Below are 10 crystals of the CsCl type with their lattice parameter a, formation energy and Fermi velocity. All values were calculated with PBEsol in the unnamed code.

```
crystal,a (Å),formation energy (eV/atom),mean Fermi velocity (×10⁵ m/s)
TiCo,2.94,-0.412,3.273
VW,3.05,-0.085,5.956
TiMo,3.13,-0.049,4.298
TaV,3.13,0.027,4.305
WMo,3.14,-0.015,6.434
HfMo,3.28,0.027,4.451
ZrMo,3.30,0.066,4.656
AuSn,3.48,-0.058,12.485
ThGa,3.65,-0.367,4.440
PbSe,3.70,-0.338,5.246
```

The Fermi velocity and the formation energy seem to vary quite independently of each other in these crystals. Of all the crystals here, ZrMo has the highest formation energy (0.066 eV/atom) and TiCo the lowest (−0.412 eV/atom). Split the table into the 4 crystals that contain molybdenum and the rest, and the mean formation energy is 0.007 eV/atom in the first group and −0.205 eV/atom in the second.